This table gives work function and density of states near the Fermi level for 9 films that contain titanium. None of these values are measured. They come from PBEsol calculations carried out in SIESTA. Before these calculations, the structures were relaxed with a different method, PBE.

| crystal | crystal structure | film | work function (eV) | DOS within 0.2 eV of the Fermi level (states/eV per atom) |
|---|---|---|---|---|
| TiV3O8(010) | Immm | 9.7 Å | 5.7 | 0.294 |
| TiNbC2(10-10) | R-3m | 3.6 Å | 3.6 | 0.377 |
| TiS(10-10) | NiAs type | 5.6 Å | 4.0 | 0.627 |
| HfTiN2(11-20) | P-6m2 | 4.6 Å | 3.2 | 0.652 |
| Ti2N(001) | rutile | 9.1 Å | 2.6 | 0.869 |
| TiAl(11-20) | WC type | 8.6 Å | 3.1 | 0.911 |
| HfTiSi4(010) | Amm2 | 3.6 Å | 4.5 | 0.930 |
| TiMo(010) | Cmmm | 14.0 Å | 4.2 | 1.236 |
| TiW(010) | Cmmm | 13.7 Å | 4.1 | 1.448 |

We see no clear trend connecting the density of states near the Fermi level to the work function here.